### A table of crystals of space group Pm-3m that contain phosphorus with their lattice parameter a, density and bulk modulus

The table lists 8 crystals of space group Pm-3m that contain phosphorus with their lattice parameter a, density and bulk modulus, calculated with PBEsol in VASP 6.6.1.

\begin{tabular}{lrrr}
\hline
crystal & a (Å) & density (g/cm³) & bulk modulus (GPa) \\
\hline
Cr3GaP & 4.23 & 5.65 & 114.63 \\
Zr4PN3 & 4.76 & 6.76 & 215.90 \\
Y3InP4 & 5.60 & 4.78 & 85.91 \\
Sc4As3P & 5.38 & 4.65 & 95.31 \\
Y3TlP4 & 5.63 & 5.53 & 84.72 \\
Lu4Bi3P & 5.97 & 10.57 & 70.16 \\
Y4As3P & 5.71 & 5.44 & 84.69 \\
La4As3P & 6.08 & 6.00 & 73.06 \\
\hline
\end{tabular}

Crystals with a higher bulk modulus mostly have a smaller lattice parameter a. The tendency does not hold for Zr4PN3 and Cr3GaP. Although Zr4PN3 has the higher bulk modulus, 215.90 GPa compared with 114.63 GPa, its lattice parameter a of 4.76 Å is larger than the 4.23 Å of Cr3GaP. One element descends its group in the series Sc4As3P 5.38 Å, Y4As3P 5.71 Å, La4As3P 6.08 Å, and the lattice parameter a becomes larger at each step.